# Calculated Fermi velocity, formation energy and volume per atom for crystals of two elements

The values in the table were obtained from r2SCAN calculations in GPAW and cover the Fermi velocity, formation energy and volume per atom of 8 crystals of two elements.

| crystal | structure | mean Fermi velocity (×10⁵ m/s) | formation energy (eV/atom) | volume per atom (Å³) |
|---|---|---|---|---|
| YAs | CsCl type | 4.090 | -1.26 | 22.758 |
| MgPt | CsCl type | 7.260 | -0.88 | 15.533 |
| AlMo2 | I4/mmm | 3.527 | -0.18 | 15.480 |
| Cu2Pt | I4/mmm | 8.582 | -0.13 | 12.897 |
| Mg2Cd | antifluorite | 9.798 | 0.05 | 25.017 |
| Zn2Ge | antifluorite | 10.510 | 0.08 | 17.631 |
| BiTe | P6_3/mmc | 4.745 | 0.14 | 41.177 |
| GeSb | CsCl type | 14.804 | 0.48 | 22.575 |

On the whole, the formation energy was higher where the Fermi velocity was higher, although the tendency was not strict. The tendency did not hold for Cu2Pt and BiTe. Although the Fermi velocity of Cu2Pt was higher (8.582 ×10⁵ m/s, compared with 4.745 ×10⁵ m/s), its formation energy came out lower (-0.13 eV/atom, compared with 0.14 eV/atom). The highest Fermi velocity in the table was found for GeSb (14.804 ×10⁵ m/s), the lowest Fermi velocity for AlMo2 (3.527 ×10⁵ m/s).